I used VASP 6.6.1 with PBE to calculate the minimum optical phonon frequency, static permittivity and mean nearest-neighbour distance of the 12 crystals that contain hydrogen in this table.

```
crystal	structure	min. optical phonon at Γ (cm⁻¹)	static relative permittivity	mean nearest-neighbour distance (Å)
CaReH9	P6_3/mmc	-169.76	27.54	1.768
Li4AsH	I4_1/a	83.70	19.84	1.984
CaHBr	P6_3/mmc	69.48	13.33	2.560
MgH2	rutile	183.88	10.27	1.940
Na2HCl	R-3m	122.03	10.13	2.623
Li2PdH4	I4/mmm	203.51	9.96	1.810
BaHCl	P4/nmm	75.63	9.70	2.864
ScHF2	P4/mmm	97.17	9.26	1.993
RbNaHI	P4mm	34.20	8.32	2.685
KHF2	I4/mcm	102.21	6.54	1.566
Li4H3BrO3	P2_1/m	59.49	4.91	1.475
H4NF	P6_3mc	61.76	4.00	1.154
```

There is no clear tendency linking minimum optical phonon frequency and static permittivity among these entries. Li2PdH4 has the highest minimum optical phonon frequency in the table, 203.51 cm⁻¹, and CaReH9 has the lowest minimum optical phonon frequency, −169.76 cm⁻¹.

In the table of phonon frequencies, a negative value stands for an imaginary frequency, and that tells me the structure is not stable in this form.